The table lists the maximum atomic spin moment, density of states near the Fermi level and work function of 8 films that contain iridium, calculated with PBE in GPAW. The crystal structures were relaxed with PBEsol beforehand.

```
crystal        crystal structure                    film  max. spin moment of an atom (μB)  DOS within 0.2 eV of the Fermi level (states/eV per atom)  work function (eV)
TiAlCuIr(110)                  –  8 Å, Ti at the surface                               0.0                                                      0.622                 4.2
CoIr(0001)                     –  8 Å, Ir at the surface                               1.7                                                      1.098                 5.4
V2PtIr(110)                    –  8 Å, Pt at the surface                               0.6                                                      1.256                 4.8
CoIr2(100)                  Immm                   6.7 Å                               1.6                                                      1.304                 4.6
Co5Ir2(110)                    –  9 Å, Ir at the surface                               1.7                                                      1.330                 5.1
NiPt2Ir(010)                   –  8 Å, Ni at the surface                               0.3                                                      1.428                 5.1
Co2PtIr(001)                   –  9 Å, Pt at the surface                               1.8                                                      1.459                 5.1
CoPt2Ir(010)                   –  8 Å, Co at the surface                               1.9                                                      1.489                 5.0
```

Crystals with a larger maximum atomic spin moment tend to have a higher density of states near the Fermi level, though not in every case. Compared with NiPt2Ir(010), CoIr(0001) has the larger maximum atomic spin moment (1.7 μB against 0.3 μB) and still the lower density of states near the Fermi level (1.098 states/eV per atom against 1.428 states/eV per atom).